Table of mean nearest-neighbour distance, density and band gap for crystals of space group Amm2 that contain phosphorus

Here we look at 8 crystals of space group Amm2 that contain phosphorus. The table shows their mean nearest-neighbour distance, density and band gap. We calculated these values with PBE+D3(BJ), using CP2K 2026.2. Note the mean atomic mass in the table. It depends only on the formula and is not a calculation result.

| crystal | mean atomic mass (u) | mean nearest-neighbour distance (Å) | density (g/cm³) | band gap (eV) |
|---|---|---|---|---|
| SrCa3Zn2P4 | 46.25 | 2.4699 | 2.956 | 0.28 |
| GaB5P3N3 | 21.56 | 1.6214 | 2.743 | 0.00 |
| GaIn3P4 | 67.26 | 2.4634 | 4.586 | 0.52 |
| Li4SiSnP4 | 29.85 | 2.3767 | 2.849 | 0.00 |
| Al4AsP3 | 34.47 | 2.3728 | 2.739 | 1.36 |
| GaIn3Sb2P2 | 89.96 | 2.5764 | 5.180 | 0.00 |
| In4AsP3 | 78.39 | 2.5705 | 4.909 | 0.23 |
| Ga3InAs2P2 | 66.97 | 2.4285 | 4.827 | 0.42 |

A pattern appears when we sort by mean atomic mass. As the mean atomic mass becomes higher, the density mostly becomes higher. Some crystals may break the pattern. Not every crystal follows this trend. Compare GaIn3P4 with Ga3InAs2P2. GaIn3P4 has the higher mean atomic mass of the two, 67.26 u against 66.97 u. Yet its density is lower, 4.586 g/cm³ against 4.827 g/cm³. Density depends on two things. One is the mean atomic mass. The other is the volume per atom. The atoms of GaIn3P4 are heavier than those of Ga3InAs2P2. But they also take up more room, 24.4 Å³ against 23.0 Å³. That larger volume is why GaIn3P4 is the less dense crystal. Take the 4 crystals that contain indium. Their density averages 4.875 g/cm³. The other crystals average 2.822 g/cm³.

Keep one limit in mind. These calculations do not show whether all of these crystals can be made. Some are known only on paper.